# Computed volume per atom, density and band gap of crystals of space group I-42d that contain arsenic

We calculate the volume per atom, density and band gap of 8 crystals of space group I-42d that contain arsenic with r2SCAN, using VASP, and collect the results in the table below. We take the mean atomic mass directly from the formula, not from the calculations.

```
crystal  volume per atom (Å³)  density (g/cm³)  band gap (eV)  mean atomic mass (u)
MgSiAs2                23.369              3.6            1.5                    51
CaSiAs2                24.180              3.7            1.2                    55
MgSnAs2                27.621              4.4            1.0                    73
AlInAs2                25.431              4.8            1.3                    73
BeSnAs2                22.278              5.2            1.0                    69
ZnGeAs2                22.550              5.3            0.6                    72
GaInAs2                25.488              5.4            0.4                    84
CdSnAs2                28.404              5.6            0.0                    95
```

The band gap is largest for MgSiAs2, at 1.5 eV, and smallest for CdSnAs2, at 0.0 eV. The table shows a tendency for the density to decrease as the band gap increases. AlInAs2 departs from this tendency. Its band gap is larger than that of CaSiAs2 (1.3 eV against 1.2 eV), but its density is higher (4.8 g/cm³ against 3.7 g/cm³).